# Band gap and effective electron mass for a set of crystals of four elements

The table below gives the band gap and effective electron mass of 6 crystals of four elements, calculated with RPBE in PySCF 2.15.1. The calculations used crystal structures that had previously been relaxed with PBEsol.

| crystal | band gap (eV) | electron mass (mₑ) |
|---|---|---|
| AlGaInN3 (P3m1) | 0.964 | 0.15 |
| ZrTiGe2O6 (P4mm) | 1.635 | 0.44 |
| AlGa2InS6 (R3) | 0.984 | 0.12 |
| YScAlN3 (P3m1) | 0.357 | 0.28 |
| Sb4SeS3I4 (Pm) | 1.282 | 0.42 |
| Sb2SeSI2 (Pmn2_1) | 1.252 | 0.39 |

There is a general tendency for the band gap to be larger where the effective electron mass is larger. For YScAlN3 and AlGa2InS6 the tendency is reversed. The effective electron mass is 0.28 mₑ for YScAlN3 and 0.12 mₑ for AlGa2InS6, while the band gap is 0.357 eV and 0.984 eV, so that the band gap of YScAlN3 is smaller despite its larger effective electron mass.

The largest effective electron mass belongs to ZrTiGe2O6 (0.44 mₑ), and the smallest effective electron mass to AlGa2InS6 (0.12 mₑ). Of the crystals in the table, 3 contain aluminium. Their mean effective electron mass is 0.18 mₑ, while that of the others is 0.42 mₑ. As a rule, the band gaps from RPBE fall below the measured values.